**Films with (110) faces: work function and density of states near the Fermi level**

Using the unnamed code, the work function and density of states near the Fermi level were calculated at the HSE06 level for 17 films with (110) faces, and the values are summarised in the following table. Prior to these calculations, all structures were relaxed with r2SCAN.

| crystal | crystal structure | film | work function (eV) | DOS within 0.2 eV of the Fermi level (states/eV per atom) |
|---|---|---|---|---|
| FeSi(110) | CsCl type | 17.4 Å | 4.981 | 0.17 |
| Sc5As4Se(110) | I4/m | 12.1 Å | 3.664 | 0.18 |
| InAs(110) | rock salt | 12.0 Å | 4.801 | 0.38 |
| TiAlAg2(110) | P4/mmm | 8.4 Å | 4.188 | 0.39 |
| TaAl5Rh4(110) | P4/mmm | 8.3 Å | 4.566 | 0.39 |
| TiSi2(110) | Fddd | 8.2 Å | 3.929 | 0.43 |
| Ta2Ni3(110) | P4/nmm | 8.9 Å | 4.773 | 0.43 |
| MoAs2(110) | C2/m | 6.1 Å | 4.783 | 0.46 |
| InAu3Sb2(110) | I4/mmm | 5.6 Å | 4.489 | 0.48 |
| Sc5GeTe4(110) | I4/m | 12.9 Å | 3.159 | 0.49 |
| MgNbPt2(110) | P4/mmm | 4.0 Å | 4.328 | 0.57 |
| TiAlCu2(110) | Heusler | 4.2 Å | 4.157 | 0.65 |
| Ti2TaBi(110) | P4/mmm | 7.4 Å | 4.256 | 0.71 |
| Ta3WMo2(110) | P4/mmm | 4.5 Å | 4.654 | 0.88 |
| Ta8Au(110) | I4/mmm | 6.8 Å | 4.796 | 0.89 |
| TaNb4Mo5(110) | P4/mmm | 4.5 Å | 4.444 | 0.91 |
| Zr3AlIn2(110) | P4/mmm | 4.4 Å | 3.690 | 1.35 |

Within this set, the work function does not vary with the density of states near the Fermi level in any systematic way. Averaged over the 3 crystals that contain arsenic, the density of states near the Fermi level is 0.34 states/eV per atom. For the other crystals the mean is 0.62 states/eV per atom. Of the crystals considered, Zr3AlIn2(110) has the highest density of states near the Fermi level, at 1.35 states/eV per atom, whereas FeSi(110), at 0.17 states/eV per atom, has the lowest.